The table lists mean nearest-neighbour distance, maximum atomic spin moment and degree of spin polarisation near the Fermi level for 12 crystals that contain copper. All values were calculated with rev-vdW-DF2 in VASP.

```
crystal    structure  mean nearest-neighbour distance (Å)  max. spin moment of an atom (μB)  degree of spin polarisation (%)
CuGeO2            Cm                               1.9416                             0.274                             51.3
MgCu3O4         I4mm                               1.9487                             0.458                             12.1
ZnCu2SnO5       P3m1                               1.9657                             0.235                             29.6
CuSnO2          Imma                               2.0244                             0.194                             12.6
CuSn3O4         I4mm                               2.0606                             0.221                             12.0
CrCuIN           R3m                               2.1268                             2.997                             66.7
Cu2Br2O         Pmmm                               2.1549                             0.295                             43.8
FeCuTeO       P4/nmm                               2.2868                             3.075                             59.5
VCuP2Se6          C2                               2.3069                             1.931                             94.6
CoCuTe3         C2/m                               2.5811                             0.594                             21.6
FeCuI4            Cm                               2.7212                             3.353                             38.5
FeCuI4          P2/m                               2.7370                             3.413                             29.6
```

Where the maximum atomic spin moment is larger, the mean nearest-neighbour distance is usually larger as well. The trend is not followed by CuGeO2 and CuSnO2. The maximum atomic spin moment of CuGeO2 is larger (0.274 μB, against 0.194 μB for CuSnO2), while the mean nearest-neighbour distance of CuGeO2, at 1.9416 Å, is smaller than the 2.0244 Å of CuSnO2. The maximum atomic spin moment ranges from 0.194 μB for CuSnO2 to 3.413 μB for FeCuI4 (P2/m). The 3 crystals that contain iron have a mean maximum atomic spin moment of 3.280 μB, the others a mean of 0.800 μB.